**Films that contain platinum: work function and density of states near the Fermi level**

Listed below are work function and density of states near the Fermi level of 10 films that contain platinum. All values were calculated with HSE06 using the unnamed plane-wave code. The structures used here had been relaxed with PBEsol.

| crystal | crystal structure | film | work function (eV) | DOS within 0.2 eV of the Fermi level (states/eV per atom) |
|---|---|---|---|---|
| Zr3Co2PtB3C3(100) | – | 10 Å, Pt at the surface | 4.487 | 0.25 |
| PdPt2Sn6(10-10) | P-3m1 | 3.9 Å | 4.548 | 0.33 |
| YGaPt2(10-10) | – | 11 Å, Pt at the surface | 3.639 | 0.36 |
| Y3Ga3Ni2Pt4(10-10) | – | 11 Å, Ni at the surface | 3.360 | 0.43 |
| Al3InPt2(311) | – | 7 Å, In at the surface | 4.338 | 0.43 |
| Fe2Co3Pt15(111) | – | 11 Å, Fe at the surface | 5.238 | 0.49 |
| Ta10CoPtMo8(110) | – | 9 Å, Pt at the surface | 4.830 | 0.53 |
| CoPt3(111) | – | 11 Å, Co at the surface | 5.271 | 0.54 |
| Ti2Co3Pt15(111) | – | 11 Å, Ti at the surface | 5.293 | 0.56 |
| V3PtRu2(110) | – | 13 Å, Pt at the surface | 4.819 | 0.63 |

Crystals with a larger work function mostly have a higher density of states near the Fermi level as well. The tendency fails for Zr3Co2PtB3C3(100) and Y3Ga3Ni2Pt4(10-10): work function 4.487 eV against 3.360 eV, density of states near the Fermi level 0.25 states/eV per atom against 0.43 states/eV per atom. The crystal with the larger work function, Zr3Co2PtB3C3(100), has the lower density of states near the Fermi level. The work function averages 5.024 eV among the 5 crystals that contain cobalt and 4.141 eV among the rest. The work function is largest for Ti2Co3Pt15(111) and smallest for Y3Ga3Ni2Pt4(10-10).